# Calculated shear modulus, transverse speed of sound, Grüneisen parameter and Poisson's ratio for crystals that contain sodium

Calculations with PET-OMAD-S in UPET gave the shear modulus, transverse speed of sound, Grüneisen parameter and Poisson's ratio of the 9 crystals that contain sodium listed here.

```
crystal,structure,shear modulus (GPa),transverse speed of sound (km/s),Grüneisen parameter at 300 K,Poisson's ratio
NaInO2,R-3m,56.93,3.2,1.3,0.25
KNa3I4,Pm-3m,7.48,1.4,1.6,0.27
NaLiS,half-Heusler,11.62,2.6,2.0,0.38
Na5Mg,P-62m,4.01,1.9,1.2,0.33
NaLi5,P-62m,3.79,2.3,0.6,0.35
NaNbO3,R3c,52.71,3.4,1.1,0.29
NaLiNb2O6,R3,37.47,2.9,1.6,0.30
NaNO3,R-3c,15.28,2.6,1.9,0.27
NaLiN2O6,R-3,18.04,2.8,1.6,0.28
```

In these data, the Grüneisen parameter did not follow the Poisson's ratio in any recognisable way. No crystal in the table exceeded NaLiS in Grüneisen parameter, which came to 2.0, and none fell below NaLi5, at 0.6.